## Calculated work function and density of states near the Fermi level of films with (10-10) faces

Each row gives work function and density of states near the Fermi level for one of 16 films with (10-10) faces. The values come from LDA calculations in VASP 6.6.1. The crystal structures were relaxed beforehand with PBE.

```
crystal           crystal structure                     film  work function (eV)  DOS within 0.2 eV of the Fermi level (states/eV per atom)
HfN(10-10)                NiAs type                   10.9 Å               3.962                                                       0.39
GaSn(10-10)               NiAs type                   15.3 Å               4.383                                                       0.40
Pd6SiGe2(10-10)               P-62m                   11.6 Å               4.985                                                       0.32
Nb2C(10-10)               CdI2 type                   10.9 Å               3.532                                                       0.72
PtPb(10-10)               NiAs type                   15.2 Å               4.334                                                       0.61
CaGa2(10-10)               P6_3/mmc                   15.7 Å               4.641                                                       0.52
MoGe(10-10)                  P6/mmm                   15.6 Å               4.532                                                       0.66
CoSn(10-10)                  P6/mmm                    6.1 Å               4.598                                                       1.22
FeBC(10-10)                  P6_3mc                    9.4 Å               4.603                                                       0.63
Mn2Fe4Ni3(10-10)                  –  10 Å, Mn at the surface               4.222                                                       1.36
Zr2HfN3(10-10)                P-3m1                   11.2 Å               4.048                                                       0.38
CuSe(10-10)               NiAs type                    6.7 Å               5.619                                                       0.64
Zr2NbN3(10-10)                    –   8 Å, Nb at the surface               3.817                                                       0.43
TaN(10-10)                NiAs type                    7.6 Å               4.643                                                       0.48
Fe2Ni(10-10)                      –  10 Å, Fe at the surface               4.552                                                       1.25
NiAs(10-10)               NiAs type                    6.3 Å               5.204                                                       0.89
```

The work function does not follow the density of states near the Fermi level in any clear way in these data. FeBC(10-10) and CuSe(10-10) are close in density of states near the Fermi level (0.63 states/eV per atom, 0.64 states/eV per atom) but not in work function (4.603 eV, 5.619 eV).